### Band gap and effective electron mass computed for crystals of space group C2/m

For 7 crystals of space group C2/m, band gap and effective electron mass were calculated with r2SCAN+D3(BJ) using VASP. The results are given below. Atomic positions and cell parameters were taken from a preceding PBE+D3(BJ) relaxation. Unlike the other quantities, the mean atomic mass requires no calculation of the crystal. It is fixed by the formula.

```json
[
  {"crystal": "ZnCdCl4", "band gap (eV)": 4.3, "mean atomic mass (u)": 53, "electron mass (mₑ)": 0.385},
  {"crystal": "MgCdH4O4", "band gap (eV)": 3.0, "mean atomic mass (u)": 20, "electron mass (mₑ)": 0.380},
  {"crystal": "Mg2SnBr6", "band gap (eV)": 2.9, "mean atomic mass (u)": 72, "electron mass (mₑ)": 1.169},
  {"crystal": "ZnPS3", "band gap (eV)": 2.6, "mean atomic mass (u)": 39, "electron mass (mₑ)": 0.324},
  {"crystal": "InBiSe3", "band gap (eV)": 0.6, "mean atomic mass (u)": 112, "electron mass (mₑ)": 0.291},
  {"crystal": "CdPTe3", "band gap (eV)": 0.6, "mean atomic mass (u)": 105, "electron mass (mₑ)": 0.348},
  {"crystal": "Bi2Sb4Te3Se6", "band gap (eV)": 0.5, "mean atomic mass (u)": 117, "electron mass (mₑ)": 0.139}
]
```

The largest effective electron mass in the table belongs to Mg2SnBr6 (1.169 mₑ), the smallest to Bi2Sb4Te3Se6 (0.139 mₑ). On the whole, effective electron mass follows band gap. Entries with a larger band gap mostly show a larger effective electron mass. Compare ZnCdCl4 (band gap 4.3 eV, effective electron mass 0.385 mₑ) with Mg2SnBr6 (band gap 2.9 eV, effective electron mass 1.169 mₑ). Here the crystal with the larger band gap has the smaller effective electron mass.